# Change in volume per atom and distance to the site's neighbours for indium-doped crystals

For 10 indium-doped crystals, I calculated the change in volume per atom and distance to the site's neighbours with PBEsol, using VASP. The values are collected below.

```
crystal,crystal structure,defect,change in volume (%),mean distance to neighbours (Å)
Mg2SiSnN4,I-4,"In-doped, cell of 32 atoms",3.900,2.11
RbCdF3,cubic perovskite,"In-doped, cell of 35 atoms",0.768,2.13
ZrTiO4,I-4m2,"In-doped, cell of 30 atoms",2.893,2.14
FeBO3,R-3c,"In-doped, cell of 40 atoms",2.796,2.14
AlAs,zinc blende,"In-doped, cell of 32 atoms",1.250,2.61
Mg2SeS,R3m,"In-doped, cell of 28 atoms",1.953,2.70
BaAl4,I4/mmm,"In-doped, −1.5% biaxial strain in the (001) plane, cell of 25 atoms",0.633,2.77
CdPbSe2,R-3m,"In-doped, cell of 28 atoms",-1.062,2.95
Mg3BiSb,P3m1,"In-doped, −0.8% biaxial strain in the (0001) plane, cell of 30 atoms",0.632,3.17
NaSn5,P-42_1m,"In-doped, cell of 24 atoms",0.231,3.52
```

In-doped Mg2SiSnN4 shows the smallest distance to the site's neighbours (2.11 Å), and In-doped NaSn5 the largest (3.52 Å). Crystals with a larger distance to the site's neighbours tend to have a smaller change in volume per atom, although the trend is not strict. Compare In-doped Mg2SeS with In-doped RbCdF3. The distance to the site's neighbours is 2.70 Å for In-doped Mg2SeS and 2.13 Å for In-doped RbCdF3, so it is larger for In-doped Mg2SeS, yet the change in volume per atom of In-doped Mg2SeS, 1.953 %, is larger than the 0.768 % of In-doped RbCdF3. With distances to the site's neighbours of 2.13 Å and 2.14 Å, In-doped RbCdF3 and In-doped ZrTiO4 hardly differ in this respect, whereas their changes in volume per atom of 0.768 % and 2.893 % do.